Let me start with what is in the table: 7 crystals that contain chlorine and their effective electron mass and band gap, each value from a GPAW calculation with MS2. One thing to keep in mind is that the structures were relaxed beforehand with a different method, PBEsol.

```
crystal,electron mass (mₑ),band gap (eV)
K2ClF (P4/mmm),0.520,5.654
InCl (Cmcm),0.239,0.764
Rb2ClF (P4/mmm),0.485,5.349
CsRbSnCl6 (F-43m),0.553,3.111
Li2ClF (P4/mmm),0.537,7.110
Ag2ClF (P4/mmm),0.335,0.327
K2SnCl6 (Fm-3m),0.482,2.990
```

If we look down the band gap column, Li2ClF has the largest band gap, 7.110 eV, while Ag2ClF has the smallest band gap, 0.327 eV. On the whole, effective electron mass and band gap go up together, in the sense that crystals whose effective electron mass is larger mostly have a larger band gap.

Take CsRbSnCl6 and K2ClF, though. The effective electron mass of CsRbSnCl6 is larger, 0.553 mₑ to 0.520 mₑ, but its band gap, at 3.111 eV, is smaller than the 5.654 eV of K2ClF. The 4 crystals that contain fluorine have a mean band gap of 4.610 eV, and the rest a mean of 2.288 eV.